## Calculated Debye temperature and Young's modulus of crystals that contain tantalum

The table below lists the Debye temperature and Young's modulus of 12 crystals that contain tantalum, as calculated with PET-MAD-S 1.6 in UPET.

| crystal | structure | elastic Debye temperature (K) | Young's modulus (GPa) |
|---|---|---|---|
| Ta3Mo | Fm-3m | 246 | 149 |
| Ta2S5 | I4/mmm | 258 | 61 |
| ScTaInC | P3m1 | 355 | 164 |
| Zr2Ta2Si3Ge | Pm | 376 | 186 |
| Ta4CN | P-3 | 404 | 330 |
| Ti4Ta2WMoSi8 | Amm2 | 423 | 188 |
| BaTaO3 | cubic perovskite | 464 | 252 |
| HfTa3C4 | P4/mmm | 477 | 369 |
| Ta3WC4 | C2/c | 480 | 387 |
| TaMoN2 | Pnnm | 574 | 435 |
| TaNbVCN2 | Amm2 | 597 | 373 |
| TaNb2N3 | R32 | 665 | 496 |

In general, crystals with a higher Debye temperature also have a higher Young's modulus, although the relation is not strict. One exception is Ta2S5, compared with Ta3Mo. Although the Debye temperature of Ta2S5 is higher (258 K against 246 K), its Young's modulus (61 GPa) is lower than that of Ta3Mo (149 GPa). A mean Young's modulus of 408 GPa is obtained for the 4 crystals that contain nitrogen, against 220 GPa for all others. The calculations say nothing about whether these crystals can be made, and some of them have so far existed only on paper.